**Point defects in crystals that contain hafnium and their defect formation energy and density of states near the Fermi level**

For 9 point defects in crystals that contain hafnium, the defect formation energy and density of states near the Fermi level were calculated with PBE using CP2K and are given below.

\begin{tabular}{lrrrr}
\hline
crystal & crystal structure & defect & defect formation energy (eV) & DOS within 0.4 eV of the Fermi level (states/eV per atom) \\
\hline
ZrHfMo4 & F-43m & Mo-on-Hf antisite, cell of 24 atoms & 1.69 & 0.67 \\
ZrHfC2 & R-3m & Hf-on-Zr antisite, cell of 28 atoms & -0.28 & 0.15 \\
ZrHf3CN3 & R3m & Hf vacancy (site 2 of 3), cell of 31 atoms & 2.43 & 0.22 \\
Zr2Hf3N5 & C2/m & N vacancy (next to 3 Hf and 3 Zr), cell of 29 atoms & 3.46 & 0.34 \\
Hf2TiN3 & C2/m & Hf-on-Ti antisite, cell of 36 atoms & -0.20 & 0.35 \\
HfTaN2 & P-6m2 & N vacancy, cell of 35 atoms & 3.18 & 0.36 \\
CaHfAs2 & R-3m & Ca vacancy, −0.5\% biaxial strain in the (0001) plane, cell of 27 atoms & 3.64 & 0.23 \\
Zr2HfN3 & P2/m & N interstitial, cell of 25 atoms & 2.60 & 0.26 \\
HfN & rock salt & Hf vacancy, cell of 31 atoms & -1.94 & 0.28 \\
\hline
\end{tabular}

The density of states near the Fermi level ranges from 0.15 states/eV per atom for the Hf-on-Zr antisite in ZrHfC2 to 0.67 states/eV per atom for the Mo-on-Hf antisite in ZrHfMo4. In the present data, the defect formation energy and the density of states near the Fermi level are not related in any evident way. The defects are neutral, and their energies refer to atoms exchanged with the pure elements.